Crystals that contain oxygen: band gap, effective electron mass and effective hole mass

The band gap, effective electron mass and effective hole mass were calculated for 7 crystals that contain oxygen. The method is mBJ. The program is VASP 6.6.1. Relaxation of the structures was done earlier, with HSE06. Note on the mean atomic mass: it is taken from the formula. It was not calculated.

```json
[
  {"crystal": "Mg5HgO6", "structure": "P-6m2", "band gap (eV)": 0.9, "electron mass (mₑ)": 0.337, "hole mass (mₑ)": 0.554, "mean atomic mass (u)": 34.84},
  {"crystal": "Ag2HgSiTe3O", "structure": "Cm", "band gap (eV)": 1.0, "electron mass (mₑ)": 0.207, "hole mass (mₑ)": 0.538, "mean atomic mass (u)": 105.40},
  {"crystal": "KTlO", "structure": "C2/m", "band gap (eV)": 2.2, "electron mass (mₑ)": 0.501, "hole mass (mₑ)": 1.711, "mean atomic mass (u)": 86.49},
  {"crystal": "SrTaNO2", "structure": "P4mm", "band gap (eV)": 2.7, "electron mass (mₑ)": 0.624, "hole mass (mₑ)": 1.496, "mean atomic mass (u)": 62.91},
  {"crystal": "BaPb3O4", "structure": "I4mm", "band gap (eV)": 2.8, "electron mass (mₑ)": 1.676, "hole mass (mₑ)": 2.646, "mean atomic mass (u)": 102.87},
  {"crystal": "Si2Bi2O7", "structure": "Fd-3m", "band gap (eV)": 3.9, "electron mass (mₑ)": 0.431, "hole mass (mₑ)": 4.243, "mean atomic mass (u)": 53.28},
  {"crystal": "ZrO2", "structure": "Pca2_1", "band gap (eV)": 4.8, "electron mass (mₑ)": 1.422, "hole mass (mₑ)": 2.132, "mean atomic mass (u)": 41.07}
]
```

The effective hole mass is largest for Si2Bi2O7 (4.243 mₑ) and smallest for Ag2HgSiTe3O (0.538 mₑ). The band gap and the effective hole mass tend to rise together. A larger band gap mostly goes with a larger effective hole mass. The tendency does not hold for Ag2HgSiTe3O and Mg5HgO6. The band gap of Ag2HgSiTe3O is larger (1.0 eV, against 0.9 eV for Mg5HgO6). Its effective hole mass is smaller (0.538 mₑ, against 0.554 mₑ).